### Computed maximum gap near the Fermi level and maximum atomic spin moment of point defects in crystals that contain oxygen

I ran PBE calculations in CP2K for 7 point defects in crystals that contain oxygen, and the table gives the resulting maximum gap near the Fermi level and maximum atomic spin moment. The geometries used here come from an earlier relaxation with PBEsol.

```
crystal    crystal structure                                      defect  max. gap near the Fermi level (eV)  max. spin moment of an atom (μB)
ZnCdW2O8                  P2            H interstitial, cell of 25 atoms                                2.74                             0.846
Ba4Nb2O9              P6_3/m  Ba vacancy (site 3 of 3), cell of 29 atoms                                3.99                             0.276
HfO2                P2_12_12                                     12.5% N                                1.88                             0.846
Sc2AlGaO6                 R3                  Sn-doped, cell of 40 atoms                                3.08                             0.588
Si2N2O                Cmc2_1                  Cl-doped, cell of 30 atoms                                3.61                             0.410
ScZnAlO4                 R3m                  Cu-doped, cell of 28 atoms                                2.22                             0.621
YScSi2O7                  C2                                     4.76% N                                2.66                             0.902
```

On the whole, the maximum atomic spin moment runs against the maximum gap near the Fermi level: where the maximum gap near the Fermi level is larger, the maximum atomic spin moment is usually smaller. Compare the H interstitial in ZnCdW2O8 with Cu-doped ScZnAlO4. The maximum gap near the Fermi level is 2.74 eV for the H interstitial in ZnCdW2O8 and 2.22 eV for Cu-doped ScZnAlO4, so it is larger for the H interstitial in ZnCdW2O8, yet the maximum atomic spin moment of the H interstitial in ZnCdW2O8, 0.846 μB, is larger than the 0.621 μB of Cu-doped ScZnAlO4. At the upper end of the maximum gap near the Fermi level values is the Ba vacancy in Ba4Nb2O9 with 3.99 eV. At the lower end is HfO2 with 12.5% N with 1.88 eV.